Calculations with LDA, performed in FLEUR, provide the band gaps of 8 crystals that contain phosphorus, which are shown in the table. The crystal structures were relaxed beforehand with a different method, r2SCAN. The mean atomic mass is not a result of the calculations. It follows directly from the chemical formula.

| crystal | band gap (eV) | mean atomic mass (u) |
|---|---|---|
| CuPbPF (P4/mmm) | 0.000 | 80 |
| CuGePF (P4/mmm) | 0.000 | 47 |
| Ba3P (P6_3/mcm) | 0.000 | 111 |
| AlGaIn2As3P (Cm) | 0.272 | 73 |
| CuPN2 (I-42d) | 1.830 | 31 |
| CuSnPF (P4/mmm) | 0.000 | 58 |
| CsMg4P3 (P4/mmm) | 1.312 | 40 |
| Li4HgP2 (R-3m) | 0.468 | 41 |

Crystals with a larger band gap tend to have a lower mean atomic mass, although the relation is not strict. The comparison of AlGaIn2As3P with CuGePF runs against this pattern. Although AlGaIn2As3P has a larger band gap (0.272 eV versus 0.000 eV), its mean atomic mass of 73 u is higher than that of CuGePF (47 u). If the table is divided into the 3 crystals that contain fluorine and the others, the mean band gap of the two groups is 0.000 eV and 0.776 eV respectively.